For 11 crystals of four elements we ran MACE-MPA-0+D3(BJ) calculations in MACE. The table shows the resulting maximum zone-centre phonon frequency without LO shift, density and minimum optical phonon frequency. The mean atomic mass column is not computed by the method. It is fixed by the formula of each crystal.

| crystal | structure | max. phonon at Γ, no LO shift (cm⁻¹) | mean atomic mass (u) | density (g/cm³) | min. optical phonon at Γ (cm⁻¹) |
|---|---|---|---|---|---|
| Cs2HgS2O6 | R-3m | 825 | 56.96 | 5.061 | 60.6 |
| KScTi2O6 | Amm2 | 814 | 27.58 | 3.839 | -28.5 |
| ZrHfPb2O6 | P4/mmm | 759 | 78.01 | 8.990 | -118.1 |
| LaZrNO2 | Imma | 753 | 55.23 | 6.483 | -43.4 |
| Li2LaAlO4 | C2/m | 743 | 30.47 | 4.102 | -223.4 |
| CaSn3Pb2O9 | P4mm | 721 | 63.64 | 7.691 | -66.2 |
| SrYGaO4 | I4mm | 695 | 44.32 | 5.811 | -71.4 |
| Mg3Zn2Be3S8 | C2/m | 679 | 30.45 | 3.089 | -64.3 |
| TiSn3Se3S5 | Pm | 312 | 66.77 | 4.998 | -60.9 |
| PrBiTe2Cl2 | P4mm | 252 | 112.67 | 6.737 | -30.7 |
| In3BiTe5Se | Cm | 144 | 127.04 | 6.994 | 19.9 |

Cs2HgS2O6 comes out on top in minimum optical phonon frequency, at 60.6 cm⁻¹, while Li2LaAlO4 sits at the bottom with -223.4 cm⁻¹. Sorting by minimum optical phonon frequency does not bring any clear order into mean atomic mass for this set. A word on reading the table: frequencies listed as negative are really imaginary. Their presence tells us that this form of the structure is not stable. Some of these crystals exist only on paper, and calculations of this kind do not show whether they can be made.